Values of lattice parameter a and degree of spin polarisation near the Fermi level for crystals of space group P-4m2 that contain copper

This table covers 13 crystals of space group P-4m2 that contain copper. For each crystal it gives lattice parameter a and degree of spin polarisation near the Fermi level, as calculated with PBEsol in GPAW 26.7.0.

| crystal | a (Å) | degree of spin polarisation (%) |
|---|---|---|
| NbCo3Cu3Os | 3.63 | 16.1 |
| FeCo3Cu3Mo | 3.55 | 30.1 |
| NbVCo3Cu3 | 3.58 | 30.7 |
| ZnCuO2 | 3.14 | 32.1 |
| V2Cu3Ir3 | 3.69 | 35.5 |
| FeCo3Cu3W | 3.55 | 36.2 |
| NbCo3Cu3Ru | 3.62 | 40.4 |
| RbVCuN2 | 3.51 | 52.3 |
| AlFeCu3Pd3 | 3.70 | 60.4 |
| NbFeCo3Cu3 | 3.58 | 62.2 |
| RbCrCuN2 | 3.51 | 64.7 |
| Co3Ni3CuPt | 3.57 | 68.5 |
| Co2Ni3Cu3 | 3.51 | 70.3 |

At 3.70 Å, AlFeCu3Pd3 has the largest lattice parameter a in the table. At the other end stands ZnCuO2, with 3.14 Å. Across this table, knowing the degree of spin polarisation near the Fermi level of a crystal says little about its lattice parameter a.

A calculated crystal need not be one that can be made. Several of these exist only on paper.